We report here the change in volume per atom and distance to the site's neighbours of 10 point defects in crystals that contain oxygen. Each value comes from a PET-OMat-S calculation run in UPET 0.3.1.

```
crystal    crystal structure                                            defect  change in volume (%)  mean distance to neighbours (Å)
BaNiO2                  Cmcm                                          12.5% Al                   0.0                           1.8468
PbTiO3                  P4mm  16.7% N, +0.5% biaxial strain in the (001) plane                  −1.8                           1.8603
ZnSnO3                   R-3                        Nb-doped, cell of 40 atoms                  −0.2                           2.0474
RuO2                  rutile                                          12.5% Zr                   3.3                           2.0790
Li4Co3OF8                 Cm                        Fe-doped, cell of 48 atoms                   0.5                           2.1180
Li4ZrO4                 Cmcm                                           12.5% N                   1.3                           2.1248
SnO2                  rutile    12.5% N, +3% biaxial strain in the (001) plane                   0.9                           2.1356
TiCrO4                  Cmmm                        In-doped, cell of 24 atoms                   3.1                           2.1410
ZnO              zinc blende                                          6.25% Pb                   3.6                           2.3467
LiAuO                 I4/mmm                                          8.33% Pb                   5.4                           2.5670
```

When the crystals are compared pairwise, the one with the larger distance to the site's neighbours mostly has the larger change in volume per atom too. An exception is found in SnO2 with 12.5% N and RuO2 with 12.5% Zr. The distance to the site's neighbours is 2.1356 Å for SnO2 with 12.5% N and 2.0790 Å for RuO2 with 12.5% Zr, so SnO2 with 12.5% N has the larger distance to the site's neighbours, while its change in volume per atom, 0.9 %, is smaller than that of RuO2 with 12.5% Zr, 3.3 %.